A table of density of states near the Fermi level, longitudinal speed of sound and Poisson's ratio for crystals that contain germanium

To get a feel for how such data can be read, we start from a table of 13 crystals that contain germanium. Their density of states near the Fermi level, longitudinal speed of sound and Poisson's ratio were calculated with HSE06 in the unnamed code.

```
crystal,structure,DOS within 0.2 eV of the Fermi level (states/eV per atom),longitudinal speed of sound (km/s),Poisson's ratio
WGe2,I4/mmm,0.11,5.92,0.169
NbGe2,I4/mmm,0.25,6.39,0.175
NbGe2,P6_222,0.33,6.31,0.197
ZrCoGe2,P4/nmm,0.31,5.88,0.226
CdGeSe2,P4/mmm,0.07,4.28,0.264
ZrNiGe2,P4/nmm,0.42,5.39,0.265
SrCuAuGe2,I-4m2,0.27,4.04,0.271
AlCo2Ge2,P-3m1,0.26,5.85,0.297
SrCuPdGe2,I-4m2,0.36,4.35,0.301
Zn2Ge,antifluorite,0.16,4.07,0.328
PdGe,Pnma,0.26,4.71,0.337
SrPdGe3,I4mm,0.32,4.17,0.342
CoGe2,I4/mmm,0.39,4.85,0.359
```

If we sort the table by longitudinal speed of sound, NbGe2 (I4/mmm) comes out on top with 6.39 km/s, and SrCuAuGe2 sits at the bottom with 4.04 km/s. There is a clear inverse trend between the longitudinal speed of sound and the Poisson's ratio. On the whole, the crystals with a higher longitudinal speed of sound show a lower Poisson's ratio.

We should not expect the rule to hold for every pair. For CoGe2 and SrCuAuGe2, the longitudinal speed of sound values are 4.85 km/s and 4.04 km/s, so CoGe2 has the higher one, but the Poisson's ratio values are 0.359 and 0.271, and the Poisson's ratio of CoGe2 is higher. WGe2 and AlCo2Ge2 are close in longitudinal speed of sound, at 5.92 km/s and 5.85 km/s, but they differ clearly in Poisson's ratio, which is 0.169 for WGe2 and 0.297 for AlCo2Ge2. If we separate the crystals that contain strontium from the others, we find a mean longitudinal speed of sound of 4.19 km/s for these 3 and 5.37 km/s for the remaining ones.